We report the volume per atom and formation energy of 13 crystals of space group Fd-3m. Each value was calculated with PBE, as implemented in the unnamed plane-wave code.

| crystal | volume per atom (Å³) | formation energy (eV/atom) |
|---|---|---|
| In2Si2O7 | 9.86 | −2.094 |
| LiReO4 | 14.29 | −1.852 |
| Ga3O4 | 11.41 | −1.580 |
| In2Ge2O7 | 10.94 | −1.572 |
| TiNbN2 | 10.19 | −1.351 |
| Fe3O4 | 11.07 | −1.077 |
| TaNbC2 | 11.25 | −0.640 |
| Nb2C | 14.23 | −0.459 |
| CoNiSi4 | 13.00 | −0.446 |
| FeCoSi4 | 12.93 | −0.365 |
| SnSe2 | 28.18 | −0.332 |
| NaTl | 28.39 | −0.116 |
| Ge3As4 | 23.09 | 0.236 |

- Crystals with a higher formation energy tend to have a larger volume per atom as well.
- TaNbC2 departs from this trend. Its formation energy is higher than that of LiReO4 (−0.640 eV/atom against −1.852 eV/atom), yet its volume per atom is smaller (11.25 Å³ against 14.29 Å³).
- Crystals that contain oxygen, 5 in number, have a mean formation energy of −1.635 eV/atom, whereas the others have one of −0.434 eV/atom.
- Ge3As4 has the highest formation energy in the table, and In2Si2O7 has the lowest formation energy.